Band gap and formation energy of crystals of space group P2

Here are 13 crystals of space group P2. The columns show band gap and formation energy. These are calculated values. The method is PBEsol, and the program is Quantum ESPRESSO. The mean atomic mass comes straight from the chemical formula. It is not part of the calculations.

\begin{tabular}{lrrr}
\hline
crystal & mean atomic mass (u) & band gap (eV) & formation energy (eV/atom) \\
\hline
Sr2Al5Ga3 & 51.93 & 0.00 & -0.3245 \\
WMoSi4 & 65.36 & 0.00 & -0.4785 \\
ZnCuW2O8 & 52.05 & 0.00 & -1.7814 \\
InAgW2O8 & 59.86 & 1.33 & -1.8109 \\
TiSn3O8 & 44.33 & 2.41 & -2.0730 \\
AlCuW2O8 & 48.85 & 0.78 & -2.1197 \\
Si2GeSnO8 & 31.29 & 2.87 & -2.1711 \\
SiGeO4 & 27.45 & 4.07 & -2.2588 \\
CaZnW2O8 & 50.09 & 3.24 & -2.3117 \\
NbSiO4 & 30.83 & 0.00 & -2.4924 \\
Hf2TiGeO8 & 50.46 & 3.12 & -2.9859 \\
La2TaNbO8 & 56.64 & 3.49 & -3.2714 \\
LaYTa2O8 & 59.81 & 3.94 & -3.3244 \\
\hline
\end{tabular}

The formation energy and the band gap tend to move in opposite directions. A higher formation energy usually comes with a smaller band gap. TiSn3O8 and NbSiO4 break this trend. TiSn3O8 has the higher formation energy of the two, −2.0730 eV/atom against −2.4924 eV/atom. Yet its band gap is larger: 2.41 eV against 0.00 eV. Among these crystals, Sr2Al5Ga3 has the highest formation energy. LaYTa2O8 has the lowest one.